**Calculated band gap, effective electron mass and effective hole mass of crystals that contain carbon**

Here we compare 9 crystals that contain carbon. For each one the table gives the band gap, effective electron mass and effective hole mass. The values come from PBEsol calculations in Quantum ESPRESSO 7.5. We take the structures as relaxed with PBE.

```
crystal   structure  band gap (eV)  electron mass (mₑ)  hole mass (mₑ)
TiSiC2         P3m1            1.1                0.89           0.689
Li3LaSeC       P3m1            1.6                0.70           1.087
NaCNO           R3m            4.4                0.66           2.613
CaCN2          R-3m            3.4                0.61           0.859
CdCO3          R-3c            2.5                0.56           1.727
Si2CO6           C2            6.0                0.53           2.663
SiSnC2         P3m1            1.2                0.37           0.456
SiC        wurtzite            2.2                0.35           0.721
Si2SnC3        P3m1            0.7                0.31           0.482
```

SiSnC2 shows the smallest effective hole mass, 0.456 mₑ. Si2CO6 shows the largest, 2.663 mₑ. Crystals with a larger effective hole mass mostly have a larger band gap as well. An exception is TiSiC2 against SiSnC2: TiSiC2 has the larger effective hole mass of the two (0.689 mₑ against 0.456 mₑ), yet its band gap of 1.1 eV is smaller than that of SiSnC2 (1.2 eV). The 3 crystals that contain oxygen have a mean effective hole mass of 2.334 mₑ. The others have a mean of 0.716 mₑ.